Here 15 crystals that contain boron are listed with formation energy, minimum direct gap, density and volume per atom. These values were calculated in CP2K with LDA.

| crystal | formation energy (eV/atom) | minimum direct gap (eV) | density (g/cm³) | volume per atom (Å³) |
|---|---|---|---|---|
| AlGa2BAs4 (R3m) | -0.1454 | 0.228 | 5.0 | 19.98 |
| B6AsN5 (P-62m) | -0.9048 | 0.673 | 2.9 | 10.02 |
| GaB3As2N2 (Imm2) | 0.0703 | 0.936 | 3.9 | 14.97 |
| AlB3As2N2 (Pmm2) | -0.1317 | 0.977 | 3.8 | 12.99 |
| B2PN (Amm2) | -0.3505 | 1.155 | 2.3 | 12.03 |
| GaBAsP (R3m) | 0.0065 | 1.297 | 4.7 | 16.42 |
| Al3B3PN5 (Cm) | -0.8611 | 1.674 | 2.6 | 11.60 |
| AlBN2 (P-3m1) | -0.7401 | 1.988 | 2.3 | 11.82 |
| InB2N3 (P6_3/mcm) | -0.7721 | 2.255 | 4.2 | 11.89 |
| ScBN2 (R3m) | -1.0596 | 2.533 | 3.6 | 9.55 |
| ScAlBN3 (P3m1) | -1.3100 | 2.617 | 3.5 | 9.85 |
| AlBN2 (C2/m) | -1.1275 | 3.208 | 2.6 | 10.42 |
| Al3BN4 (P-43m) | -1.5230 | 3.302 | 3.4 | 8.96 |
| MgSnB2O6 (R-3) | -2.5315 | 4.091 | 4.6 | 9.38 |
| NaBF4 (Cmcm) | -3.1278 | 8.418 | 2.8 | 10.98 |

At 8.418 eV, NaBF4 has the largest minimum direct gap in the table. At the other end stands AlGa2BAs4, with 0.228 eV. The table shows a tendency. As the formation energy grows, the minimum direct gap mostly falls. Compare GaBAsP with B6AsN5. The formation energy of GaBAsP is higher: 0.0065 eV/atom against -0.9048 eV/atom. The minimum direct gap of GaBAsP is larger: 1.297 eV against 0.673 eV. Crystals that contain arsenic number 5. Their minimum direct gap averages 0.822 eV. The rest average 3.124 eV.